The table lists band gap, volume per atom and minimum optical phonon frequency for 7 crystals of space group Pm, all calculated at the PBEsol level with the unnamed plane-wave code.

```
crystal,band gap (eV),volume per atom (Å³),min. optical phonon at Γ (cm⁻¹)
HfSi7C8,1.690,10.968,90.59
Ta3VO10,1.500,13.321,-135.57
K2NbVO6,0.834,13.823,-323.59
In3BN4,0.195,12.776,-477.81
Ga2In2SbAs3,0.000,26.791,37.61
Ti3NbSi3Ge,0.000,14.851,53.83
Si4GeSn2C,0.000,20.818,49.20
```

Crystals with a larger band gap mostly have a smaller volume per atom, though not in every case. Not every pair fits. Ta3VO10 has 1.500 eV for the band gap and In3BN4 has 0.195 eV, but the volume per atom of Ta3VO10 (13.321 Å³) is larger than that of In3BN4 (12.776 Å³).

In the phonon table, a negative frequency stands for an imaginary one. Any such entry means the structure is not stable in this form.